### A computational survey of transverse speed of sound, longitudinal speed of sound and Poisson's ratio in crystals that contain lanthanum

We report the transverse speed of sound, longitudinal speed of sound and Poisson's ratio of 15 crystals that contain lanthanum, calculated at the LDA level with CP2K 2026.2.

| crystal | structure | transverse speed of sound (km/s) | longitudinal speed of sound (km/s) | Poisson's ratio |
|---|---|---|---|---|
| La3Sn | Cu3Au type | 1.9 | 3.4 | 0.2796 |
| LaAs | rock salt | 2.7 | 4.7 | 0.2484 |
| LaNi2Cu3 | Cmmm | 2.6 | 5.0 | 0.3235 |
| LaPb3 | Cu3Au type | 1.5 | 2.9 | 0.3168 |
| LaZn | CsCl type | 2.0 | 3.7 | 0.2915 |
| LaP | rock salt | 3.0 | 5.3 | 0.2518 |
| LaS | rock salt | 2.7 | 5.1 | 0.3136 |
| La3Pb | Cu3Au type | 1.7 | 3.1 | 0.2874 |
| LaTe | CsCl type | 2.2 | 3.9 | 0.2816 |
| LaB6 | Pm-3m | 5.3 | 8.7 | 0.2005 |
| La3Mg | Cu3Au type | 1.8 | 3.3 | 0.2677 |
| LaZnHg2 | Heusler | 0.7 | 2.7 | 0.4682 |
| LaTlHg2 | Heusler | 1.1 | 2.6 | 0.4026 |
| LaCdHg2 | Heusler | 1.3 | 3.0 | 0.3751 |
| LaAlO3 | cubic perovskite | 4.7 | 7.9 | 0.2173 |

On the whole, the data show a positive tendency, with a higher longitudinal speed of sound mostly found alongside a higher transverse speed of sound. Comparing LaAs with LaNi2Cu3 illustrates a departure from the trend. With a transverse speed of sound of 2.7 km/s against 2.6 km/s, LaAs might be expected to follow the pattern, yet its longitudinal speed of sound of 4.7 km/s is lower than the 5.0 km/s found for LaNi2Cu3. Across the table, the transverse speed of sound spans from 0.7 km/s in LaZnHg2 up to 5.3 km/s in LaB6.